This table collects calculated effective electron mass and band gap for 19 crystals of three elements. The method throughout is vdW-DF-C09, and the program is SIESTA 5.4.2. Before these calculations, the structures had been relaxed with another method, PBEsol. The mean atomic mass is given from the formula of each crystal. No calculation of the structure enters it.

\begin{tabular}{lrrr}
\hline
crystal & electron mass (mₑ) & band gap (eV) & mean atomic mass (u) \\
\hline
RbMnSb (P4/nmm) & 1.475 & 0.6 & 87.39 \\
Si4SnC5 (P3m1) & 0.327 & 0.8 & 29.11 \\
MgGeO2 (P3m1) & 0.836 & 0.8 & 32.23 \\
ZnCdSe2 (P6\_3mc) & 0.080 & 0.8 & 83.93 \\
BiFeO3 (R3c) & 4.008 & 0.8 & 62.56 \\
AlInAs2 (Pmc2\_1) & 0.062 & 0.9 & 72.91 \\
LuTlTe2 (I4/mcm) & 0.256 & 0.9 & 158.64 \\
Al5BAs6 (Pmm2) & 0.321 & 0.9 & 49.60 \\
HfGeO4 (P-4m2) & 0.249 & 1.1 & 52.52 \\
GaAlAs2 (Pmc2\_1) & 0.086 & 1.1 & 61.64 \\
RbLuTe2 (I4/mcm) & 0.883 & 1.7 & 128.91 \\
Mg4TeSe3 (Cm) & 0.194 & 2.1 & 57.72 \\
ZrTi3O8 (Cm) & 0.644 & 2.3 & 30.23 \\
YNbO4 (P2\_1) & 1.439 & 2.5 & 40.97 \\
AlBiO3 (R3c) & 0.408 & 2.8 & 56.79 \\
ScBiO3 (R3c) & 0.735 & 3.1 & 60.39 \\
Si2GeN4 (P2\_1/m) & 0.488 & 3.6 & 26.40 \\
Si5GeN8 (Pm) & 0.509 & 4.0 & 23.22 \\
ZrHfO4 (P-4m2) & 0.816 & 4.2 & 55.62 \\
\hline
\end{tabular}

Sorting the table by the mean atomic mass leaves the effective electron mass without any clear pattern. A mean effective electron mass of 1.717 mₑ is found for the 3 crystals that contain bismuth, against 0.542 mₑ for all other crystals in the table.